This table gives calculated values, not measured ones: the density of states near the Fermi level and Fermi velocity of 8 crystals of space group P3m1, obtained with PBEsol in FLEUR. All calculations use structures relaxed beforehand with PBE. The calculations do not produce the mean atomic mass. It comes directly from the chemical formula.

```
crystal,DOS within 0.2 eV of the Fermi level (states/eV per atom),mean atomic mass (u),mean Fermi velocity (×10⁵ m/s)
BeNiO2,0.22,24.9,1.16
NiPtRu2,1.32,114.0,3.18
B2SbN,0.25,39.3,4.18
GaBBi2,0.24,124.6,4.30
AlInSbN,0.23,69.4,4.42
PdPtSbI,0.41,137.5,5.22
CuPd2Sn,0.48,98.8,5.38
PdPtPbSb,0.48,157.6,7.36
```

PdPtPbSb has the highest Fermi velocity in the table, at 7.36 ×10⁵ m/s, and BeNiO2 the lowest, at 1.16 ×10⁵ m/s. Ranking the crystals by mean atomic mass and by Fermi velocity gives broadly similar orders, with a higher mean atomic mass usually meaning a higher Fermi velocity.

Counter to this tendency, the Fermi velocity of NiPtRu2 (3.18 ×10⁵ m/s) is lower than that of AlInSbN (4.42 ×10⁵ m/s), even though the mean atomic mass of NiPtRu2 is higher (114.0 u vs 69.4 u). Averaged over the 3 crystals that contain palladium, the Fermi velocity is 5.99 ×10⁵ m/s, compared with 3.45 ×10⁵ m/s for the rest.